Volume per atom and density of crystals that contain tungsten

The entries in the table are the volume per atom and density of 10 crystals that contain tungsten, computed with EAM in LAMMPS. The column with the mean atomic mass is taken from the formula of each crystal rather than computed.

<table>
<tr><th>crystal</th><th>structure</th><th>mean atomic mass (u)</th><th>volume per atom (Å³)</th><th>density (g/cm³)</th></tr>
<tr><td>Re2W5</td><td>C2/m</td><td>184.52</td><td>15.0</td><td>20.449</td></tr>
<tr><td>CoW3</td><td>Fm-3m</td><td>152.61</td><td>15.2</td><td>16.678</td></tr>
<tr><td>W2Mo3</td><td>I4/mmm</td><td>131.11</td><td>15.8</td><td>13.745</td></tr>
<tr><td>W5Mo</td><td>C2/m</td><td>169.19</td><td>15.9</td><td>17.702</td></tr>
<tr><td>TaW5Mo2</td><td>Pm</td><td>161.51</td><td>16.1</td><td>16.687</td></tr>
<tr><td>AlW2Mo3</td><td>Pm</td><td>113.75</td><td>16.2</td><td>11.649</td></tr>
<tr><td>TiTaW2</td><td>P-3m1</td><td>149.12</td><td>16.7</td><td>14.802</td></tr>
<tr><td>TaW</td><td>P2_1/m</td><td>182.39</td><td>16.8</td><td>18.007</td></tr>
<tr><td>TaAg2W</td><td>Imm2</td><td>145.13</td><td>17.3</td><td>13.916</td></tr>
<tr><td>Ta5W</td><td>Cmmm</td><td>181.43</td><td>17.6</td><td>17.139</td></tr>
</table>

If the crystals are sorted by volume per atom, their density shows no clear pattern. The density of a crystal is its mean atomic mass divided by its volume per atom. With the mass in u and the volume in Å³, multiplying by 1.6605 gives the density in g/cm³. The mean volume per atom is 16.9 Å³ for the 5 crystals that contain tantalum and 15.6 Å³ for all other crystals in the table.